## A table of crystals of space group Pmm2 and their longitudinal speed of sound, formation energy and estimated Vickers hardness

Here we look at 12 crystals of space group Pmm2. For each one, the table gives the longitudinal speed of sound, formation energy and estimated Vickers hardness, calculated with PET-MAD-S 1.6 using UPET.

```
crystal      longitudinal speed of sound (km/s)  formation energy (eV/atom)  estimated Vickers hardness (GPa)
Si5Ge2C5                                    8.6                        0.37                              13.8
GaBSbAs                                     5.2                        0.08                               8.2
InBAsP                                      5.4                        0.02                               6.8
GaIn3As2N2                                  4.8                       −0.08                               5.7
Al5InSb6                                    4.3                       −0.26                               3.8
Ga2InSbAsP                                  4.4                       −0.32                               4.9
Ga2In2SbAs3                                 4.1                       −0.33                               4.5
GaIn5SbP5                                   4.6                       −0.33                               4.4
In4As3P                                     4.1                       −0.38                               3.8
Al4SbAs3                                    5.4                       −0.50                               5.5
Al5InAs6                                    5.3                       −0.57                               5.6
Al5InP6                                     6.9                       −0.67                               6.6
```

- Look at the series Al5InP6 6.9 km/s, Al5InAs6 5.3 km/s, Al5InSb6 4.3 km/s. Only one element is swapped, each time for the next one down its group, and the longitudinal speed of sound goes down every time.
- Crystals with a higher estimated Vickers hardness mostly have a higher longitudinal speed of sound as well.
- The trend is not followed by GaBSbAs and Al4SbAs3. The estimated Vickers hardness of GaBSbAs is higher (8.2 GPa, against 5.5 GPa for Al4SbAs3), while the longitudinal speed of sound of GaBSbAs, at 5.2 km/s, is lower than the 5.4 km/s of Al4SbAs3.
- The 9 crystals that contain indium have a mean longitudinal speed of sound of 4.9 km/s. For the others, the mean is 6.4 km/s.